**Crystals of space group P3m1 and their calculated lattice parameter a and maximum zone-centre phonon frequency without LO shift**

The table below contains 11 crystals of space group P3m1, together with their lattice parameter a and maximum zone-centre phonon frequency without LO shift as calculated in VASP with r2SCAN+rVV10.

<table>
<tr><th>crystal</th><th>a (Å)</th><th>max. phonon at Γ, no LO shift (cm⁻¹)</th></tr>
<tr><td>BAs</td><td>3.3670</td><td>850.13</td></tr>
<tr><td>GeSeS</td><td>3.5079</td><td>369.00</td></tr>
<tr><td>Al3P2N</td><td>3.6023</td><td>694.09</td></tr>
<tr><td>BSb</td><td>3.6733</td><td>590.83</td></tr>
<tr><td>ZrHfSeS3</td><td>3.6768</td><td>335.94</td></tr>
<tr><td>HfSeS</td><td>3.6852</td><td>307.83</td></tr>
<tr><td>Al4Se3S</td><td>3.6991</td><td>474.45</td></tr>
<tr><td>TiSnSe4</td><td>3.7065</td><td>279.63</td></tr>
<tr><td>Hf2Se3S</td><td>3.7179</td><td>306.94</td></tr>
<tr><td>Hf3Se5S</td><td>3.7285</td><td>306.69</td></tr>
<tr><td>Ga4TeSe2S</td><td>3.7970</td><td>323.11</td></tr>
</table>

The lattice parameter a broadly runs against the maximum zone-centre phonon frequency without LO shift: where the maximum zone-centre phonon frequency without LO shift is higher, the lattice parameter a is mostly smaller. The tendency does not hold for every pair. For Ga4TeSe2S, the maximum zone-centre phonon frequency without LO shift is higher than for TiSnSe4 (323.11 cm⁻¹ and 279.63 cm⁻¹), but the lattice parameter a is larger (3.7970 Å and 3.7065 Å). For the 8 crystals that contain selenium, the maximum zone-centre phonon frequency without LO shift averages 337.95 cm⁻¹. The other crystals average 711.68 cm⁻¹. Among these crystals, the maximum zone-centre phonon frequency without LO shift of BAs is the highest, at 850.13 cm⁻¹. That of TiSnSe4 is the lowest, at 279.63 cm⁻¹.